This table holds calculated mean nearest-neighbour distance, density and maximum zone-centre phonon frequency without LO shift of 9 crystals that contain tin. Method: PBE+D3(BJ), program: SIESTA. Mean atomic mass is fixed by the formula, so it is not a result of these calculations.

\begin{tabular}{lrrrrr}
\hline
crystal & structure & mean nearest-neighbour distance (Å) & density (g/cm³) & max. phonon at Γ, no LO shift (cm⁻¹) & mean atomic mass (u) \\
\hline
KAgSnF6 & F-43m & 2.1904 & 3.630 & 512.3 & 42.19 \\
ZnSnO2 & P4mm & 2.0880 & 5.501 & 514.5 & 54.02 \\
Mg3SnO4 & Cmmm & 2.1833 & 4.611 & 550.1 & 31.95 \\
CdSnO3 & R32 & 2.1449 & 6.956 & 604.9 & 55.82 \\
MgSnN2 & P3m1 & 2.0673 & 4.909 & 641.6 & 42.76 \\
MgSnN2 & R3m & 2.0657 & 4.907 & 644.1 & 42.76 \\
SnO2 & P4\_2/mnm & 2.0994 & 6.523 & 711.8 & 50.24 \\
Sn3N4 & P6\_3/m & 2.0594 & 5.685 & 749.7 & 58.88 \\
Si3SnC4 & Pmm2 & 1.9247 & 4.456 & 856.9 & 31.38 \\
\hline
\end{tabular}

The maximum zone-centre phonon frequency without LO shift and the mean nearest-neighbour distance tend to move in opposite directions: a higher maximum zone-centre phonon frequency without LO shift mostly comes with a smaller mean nearest-neighbour distance. CdSnO3 does not fit this trend. Its maximum zone-centre phonon frequency without LO shift is higher than that of ZnSnO2 (604.9 cm⁻¹ against 514.5 cm⁻¹), yet its mean nearest-neighbour distance is larger (2.1449 Å against 2.0880 Å). The tendency also fails for SnO2 and MgSnN2 (P3m1). With 711.8 cm⁻¹ against 641.6 cm⁻¹, SnO2 has the higher maximum zone-centre phonon frequency without LO shift, while its mean nearest-neighbour distance is larger: 2.0994 Å against 2.0673 Å. Of all crystals here, Si3SnC4 has the highest maximum zone-centre phonon frequency without LO shift and KAgSnF6 the lowest.